Computed layer spacing and band gap in sheets that contain bromine

I ran LDA calculations in CP2K for 10 sheets that contain bromine. The table gives the resulting layer spacing and band gap for each of them.

| crystal | form | layer spacing (Å) | band gap (eV) |
|---|---|---|---|
| LaBr2 | 2 layers | 6.691 | 0.000 |
| Ti2BrN2Cl | 2 layers | 7.832 | 0.151 |
| CrSBr | 2 layers | 7.861 | 0.203 |
| CrGaS2Br2 | 2 layers | 7.844 | 0.261 |
| CrBrO | 2 layers | 8.082 | 0.266 |
| Ag2IBr | turned 180°, I over a hollow | 6.973 | 1.054 |
| ZrAsBr | parallel, As over Br | 6.671 | 1.237 |
| CrBr3 | 2 layers | 5.925 | 1.302 |
| GeIBr | turned 180°, I over I | 6.396 | 1.827 |
| CdBr2 | 3 layers | 6.113 | 2.821 |

Of all entries, CrBrO has the largest layer spacing, at 8.082 Å, and CrBr3 the smallest, at 5.925 Å. A larger band gap tends to come with a smaller layer spacing here, although the pattern is not strict. Not every pair fits. The layer spacing of CrBrO is larger than that of LaBr2 (8.082 Å against 6.691 Å), although the band gap of CrBrO is larger (0.266 eV against 0.000 eV).